Values of electron affinity and band gap were computed with PBEsol in ABINIT for 10 films that contain arsenic. They are listed below.

| crystal | crystal structure | film | electron affinity (eV) | band gap (eV) |
|---|---|---|---|---|
| Ga5As3P2(11-20) | R3m | 5.9 Å | 4.95 | 0.2 |
| Ga5As2P3(11-20) | R3m | 5.9 Å | 5.00 | 0.2 |
| Al2AsP(11-20) | R3m | 5.9 Å | 5.20 | 0.3 |
| Al6SbAsP4(010) | Cm | 17.9 Å | 4.58 | 0.5 |
| Ga3As2P(11-20) | P3m1 | 7.9 Å | 4.11 | 1.0 |
| Al2GaAs3(100) | I-4m2 | 8.0 Å | 4.25 | 1.0 |
| AlGa2As2P(010) | Cm | 7.9 Å | 4.21 | 1.0 |
| Al2GaAs2P(11-20) | P3m1 | 7.9 Å | 4.30 | 1.1 |
| AlGa2AsP2(010) | Cm | 7.8 Å | 4.27 | 1.1 |
| Al4GaAsP4(010) | Cm | 3.9 Å | 3.85 | 2.0 |

There is a tendency for the electron affinity to be smaller in crystals whose band gap is larger. The trend is broken by Al2GaAs2P(11-20) and Ga3As2P(11-20). With 1.1 eV, Al2GaAs2P(11-20) has a larger band gap than Ga3As2P(11-20) with 1.0 eV, but the electron affinity of Al2GaAs2P(11-20) (4.30 eV) is larger than that of Ga3As2P(11-20) (4.11 eV). The electron affinity is largest for Al2AsP(11-20) (5.20 eV) and smallest for Al4GaAsP4(010) (3.85 eV).